### Calculated band gap and electron affinity of films that contain tin

Here we look at 7 films that contain tin. For each one, PBE+D3 calculations in CP2K 2026.2 gave the band gap and electron affinity shown in the table.

| crystal | crystal structure | film | band gap (eV) | electron affinity (eV) |
|---|---|---|---|---|
| Ge2SnPb(11-20) | P3m1 | 8.9 Å | 0.204 | 4.303 |
| Si2GeSnC2(11-20) | P3m1 | 3.5 Å | 0.532 | 3.981 |
| GeSnO4(010) | Cmmm | 10.0 Å | 0.654 | 6.508 |
| Ge2Sn(010) | Imm2 | 6.4 Å, H-capped | 0.750 | 3.616 |
| SiGeSn2(11-20) | R3m | 6.4 Å, H-capped | 1.102 | 3.350 |
| GeSn(10-10) | wurtzite | 3.7 Å, H-capped | 1.307 | 3.268 |
| SnO2(100) | rutile | 4.8 Å | 1.486 | 6.692 |

Knowing the electron affinity of a crystal here tells you little about its band gap.